The values in this table were calculated, not taken from elsewhere: density, mean nearest-neighbour distance and formation energy for 18 crystals that contain boron, from PBEsol runs in GPAW 26.7.0. The mean atomic mass was not a result of the calculations but followed from the formula.

```
crystal      structure  density (g/cm³)  mean nearest-neighbour distance (Å)  formation energy (eV/atom)  mean atomic mass (u)
BaIr2B2         I4/mmm             10.4                               2.3757                      −0.473                108.68
In4B4Sb5As3       Pmm2              6.0                               2.3677                       0.335                 83.51
Ta3Nb3B4C2       P-3m1             10.6                               2.2560                      −0.642                 74.07
Ga3BSbAs3           Cm              5.4                               2.3077                      −0.027                 70.81
Ti3Ga2Pd3B        Amm2              8.1                               2.4346                      −0.527                 68.12
Ni6BAs2          P-62m              8.8                               2.2179                      −0.327                 56.98
InB2AsP2         I-4m2              4.7                               2.1147                       0.029                 45.55
AlBSbN            Pmm2              5.0                               1.8862                      −0.056                 43.39
AlBSbN             R3m              5.0                               1.8410                      −0.222                 43.39
Rb2B2SeS5         P2_1              3.1                               2.2166                      −0.738                 43.18
CoNiB             Ima2              8.4                               2.0969                      −0.290                 42.81
Fe3NiB2           Fmm2              7.8                               2.1247                      −0.327                 41.31
InBN2               R3              5.2                               1.6286                      −0.166                 38.41
InB2P3            Imm2              4.2                               2.0663                      −0.126                 38.23
LaPbB12         P4/mmm              5.5                               1.8711                      −0.194                 33.99
Al3InB2N6           P1              4.5                               1.7123                      −0.987                 25.12
LiCuB2C2          Imm2              4.0                               1.7566                      −0.068                 19.35
NaBH4         P4_2/nmc              1.2                               1.4234                      −0.335                  6.31
```

The smallest mean nearest-neighbour distance belonged to NaBH4 (1.4234 Å) and the largest mean nearest-neighbour distance to Ti3Ga2Pd3B (2.4346 Å). There was a general tendency for a larger mean nearest-neighbour distance to go with a higher mean atomic mass. One exception was Fe3NiB2: its mean nearest-neighbour distance was larger than that of AlBSbN (Pmm2) (2.1247 Å against 1.8862 Å), yet its mean atomic mass was lower (41.31 u against 43.39 u). InB2P3 and AlBSbN (R3m) broke the trend as well: InB2P3 had the larger mean nearest-neighbour distance (2.0663 Å against 1.8410 Å), yet its mean atomic mass was lower than that of AlBSbN (R3m) (38.23 u against 43.39 u).